### Table of density of states near the Fermi level, outward shift of the neighbours, maximum shift of a host atom and defect formation energy for point defects in crystals that contain iridium

Calculated density of states near the Fermi level, outward shift of the neighbours, maximum shift of a host atom and defect formation energy (method PBEsol, code VASP 6.6.1) are tabulated for 8 point defects in crystals that contain iridium.

| crystal | crystal structure | defect | DOS within 0.4 eV of the Fermi level (states/eV per atom) | mean outward shift of neighbours (Å) | max. shift of a host atom (Å) | defect formation energy (eV) |
|---|---|---|---|---|---|---|
| IrMoO5 | Amm2 | O vacancy (next to 1 Ir and 2 Mo), cell of 27 atoms | 0.3 | -0.10 | 0.28 | 3.505 |
| Al3Cu2Ir | Cmmm | Al vacancy (8-fold site), cell of 23 atoms | 0.2 | -0.11 | 0.24 | 1.474 |
| Al9CuAgIr | P4mm | Ir-on-Al antisite (next to 4 Ag and 8 Al), cell of 24 atoms | 0.3 | -0.07 | 0.19 | -1.548 |
| LaIrSi3 | I4mm | Ir vacancy, cell of 24 atoms | 0.3 | -0.09 | 0.16 | 3.680 |
| IrRuO4 | P-42_1m | O vacancy (next to 1 Ir and 2 Ru), cell of 23 atoms | 0.6 | -0.09 | 0.12 | 3.893 |
| ZrTaIr2Si2 | Pmn2_1 | Si-on-Ir antisite (site 2 of 2), cell of 24 atoms | 0.4 | 0.07 | 0.11 | 1.850 |
| Al3CuIrMo3 | P3m1 | Cu-on-Al antisite (next to 3 Al, 3 Cu, 1 Ir and 4 Mo), cell of 32 atoms | 0.6 | -0.03 | 0.10 | 0.829 |
| LiAgIr2O6 | R3 | Li vacancy, cell of 39 atoms | 0.7 | 0.08 | 0.08 | 3.658 |

Crystals with a larger outward shift of the neighbours tend to have a smaller maximum shift of a host atom. The Ir-on-Al antisite in Al9CuAgIr and the O vacancy in IrRuO4 do not follow this: the Ir-on-Al antisite in Al9CuAgIr has the larger outward shift of the neighbours (-0.07 Å against -0.09 Å), but its maximum shift of a host atom is larger (0.19 Å against 0.12 Å). In the table, the Al vacancy in Al3Cu2Ir has the smallest outward shift of the neighbours, -0.11 Å, and the Li vacancy in LiAgIr2O6 the largest, 0.08 Å. All defects are neutral. Energies refer to exchange of atoms with the pure elements.